Films that contain oxygen and their surface energy and band gap

We calculated the surface energy and band gap of 12 films that contain oxygen with PBE. The runs were done in VASP 6.6.1. The table shows the results.

```
crystal          crystal structure    film  surface energy (J/m²)  band gap (eV)
ZrHfTi2O8(010)                Imm2  10.1 Å                  0.760          1.764
BaMgC2O6(11-20)               R-3m   7.6 Å                  0.732          3.798
TiNb3O8(010)                  Cmmm   6.9 Å                  0.619          0.000
TiO2(001)                   rutile   5.9 Å                  0.870          2.717
Rb2SnO2(100)            P2_12_12_1   8.8 Å                  0.196          1.745
GeO2(010)                     Pbcn   5.4 Å                  0.989          1.542
Na2TeO3(100)                  Pma2  21.2 Å                  0.330          2.593
MgSiO3(001)                   Pnma   7.2 Å                  1.256          3.237
PtRuO4(100)                   Cmmm  12.9 Å                  1.104          0.000
AlInO3(10-10)             P6_3/mmc  11.4 Å                  0.893          1.194
SnSiO4(100)                   P2_1   9.3 Å                  0.354          2.482
PtOsO4(010)                   Cmmm   6.4 Å                  0.625          0.000
```

In this table, the surface energy does not follow the band gap in any clear way. For ZrHfTi2O8(010), the band gap is 1.764 eV and the surface energy is 0.760 J/m². For Rb2SnO2(100), they are 1.745 eV and 0.196 J/m². So the band gap matches closely, but the surface energy clearly differs.